This table covers 17 crystals that contain mercury. Their volume per atom, formation energy and band gap were calculated in GPAW 26.7.0 at the r2SCAN level. Mean atomic masses come from the chemical formulas, not from the calculations.

```
crystal	mean atomic mass (u)	volume per atom (Å³)	formation energy (eV/atom)	band gap (eV)
HgCdSe2 (P3m1)	118	29.3	-0.51	0.168
Hg5Te4Se (Imm2)	159	34.3	-0.23	0.000
Cd3HgSe2S2 (Cm)	95	27.2	-0.65	0.795
Al2HgC2 (P-3m1)	56	13.2	0.41	0.000
ZnCd2HgSe4 (Pm)	101	27.4	-0.64	0.679
Cd4Hg2SeS5 (P3m1)	91	26.2	-0.63	0.390
Hg3PtTeSe3 (P4/mmm)	145	23.2	-0.04	0.000
NaCuHg (P-6m2)	96	20.6	0.06	0.000
ZnHgAs (half-Heusler)	114	22.6	0.23	0.000
LiHg3 (P6_3/mmc)	152	21.6	-0.21	0.000
HgRuP2 (R3m)	91	20.8	0.08	0.000
HgBi3 (I4/mmm)	207	29.9	0.19	0.000
HgPbTe2 (R-3m)	166	31.3	-0.26	0.000
Mg5HgO6 (P4/mmm)	35	10.6	-2.39	0.000
HgPtS2 (P3m1)	115	23.8	-0.33	0.536
Ti3Hg (Pm-3n)	86	17.3	-0.14	0.000
Hg2C (antifluorite)	138	18.2	1.56	0.000
```

As the band gap rises, the formation energy mostly drops, though not in every case. Compare HgPtS2 and Mg5HgO6: HgPtS2 has the larger band gap, 0.536 eV against 0.000 eV, yet its formation energy of -0.33 eV/atom is higher than the -2.39 eV/atom found for Mg5HgO6. The highest formation energy in the table belongs to Hg2C (1.56 eV/atom), the lowest to Mg5HgO6 (-2.39 eV/atom).